Exercise: formation energy, density and mean nearest-neighbour distance for a set of crystals that contain calcium

Here 10 crystals that contain calcium are set out with their formation energy, density and mean nearest-neighbour distance. None of these figures is measured: each was computed with r2SCAN in VASP 6.6.1.

```
crystal                 formation energy (eV/atom)  density (g/cm³)  mean nearest-neighbour distance (Å)
CaSc2HfO6 (P4/mmm)                          -3.072            5.422                                2.123
CaLi2 (cubic Laves)                         -0.024            1.043                                3.299
Ca5Ga2As6 (Pbam)                            -1.130            4.206                                2.687
CaZrAl2O6 (R32)                             -3.408            4.755                                1.933
Ba2SrCaNb4O12 (I4/mmm)                      -3.128            6.000                                2.185
Ca8BiSb3O2 (Amm2)                           -1.830            4.239                                2.697
CaPt2P2 (I4/mmm)                            -0.824            9.653                                2.500
Ba3CaRu2S9 (P-3m1)                          -1.238            4.468                                2.570
Ca3HfMoO7 (I4mm)                            -3.066            5.301                                2.103
Ca2Mg4Bi3As (P3m1)                          -0.786            5.160                                2.899
```

The formation energy is highest for CaLi2 (-0.024 eV/atom) and lowest for CaZrAl2O6 (-3.408 eV/atom). As a general tendency, where the formation energy is higher, the mean nearest-neighbour distance is larger too. This does not hold for every pair. Although the formation energy of CaPt2P2 (-0.824 eV/atom) is higher than that of Ca8BiSb3O2 (-1.830 eV/atom), the mean nearest-neighbour distance of CaPt2P2 is smaller: 2.500 Å against 2.697 Å. Likewise, Ca3HfMoO7 has a higher formation energy than Ba2SrCaNb4O12 (-3.066 eV/atom and -3.128 eV/atom respectively), while its mean nearest-neighbour distance is smaller (2.103 Å and 2.185 Å). If we group together the 5 crystals that contain oxygen, their formation energies average -2.901 eV/atom. The other crystals average -0.800 eV/atom.